**Computed bulk modulus and longitudinal speed of sound across crystals of space group Cm**

This brief covers 7 crystals of space group Cm. Their bulk modulus and longitudinal speed of sound were calculated with PET-OMat-S, run in UPET. The mean atomic mass is fixed by the formula and does not depend on the calculations.

| crystal | mean atomic mass (u) | bulk modulus (GPa) | longitudinal speed of sound (km/s) |
|---|---|---|---|
| CuAu2Sn3 | 135.6 | 75 | 3.3 |
| SnPb5Se3S3 | 124.0 | 42 | 3.1 |
| NiPdPt2Ir4Si8 | 96.8 | 188 | 5.2 |
| Zr2HfTiN4 | 58.1 | 239 | 7.0 |
| Zr7HfC3N5 | 57.7 | 234 | 7.5 |
| Si3GeSnC | 47.9 | 83 | 5.7 |
| Si5Sn2C3 | 41.4 | 90 | 6.0 |

- Where the longitudinal speed of sound is higher, the bulk modulus is mostly higher too.
- For Zr7HfC3N5 and Zr2HfTiN4 the order is different: Zr7HfC3N5 has the higher longitudinal speed of sound (7.5 km/s versus 7.0 km/s), while its bulk modulus (234 GPa) is lower than that of Zr2HfTiN4 (239 GPa).
- The bulk modulus of Zr2HfTiN4 is the highest in the table, at 239 GPa, and that of SnPb5Se3S3 the lowest, at 42 GPa.
- Averaged over the 4 crystals that contain tin, the bulk modulus is 72 GPa. The remaining crystals average 220 GPa.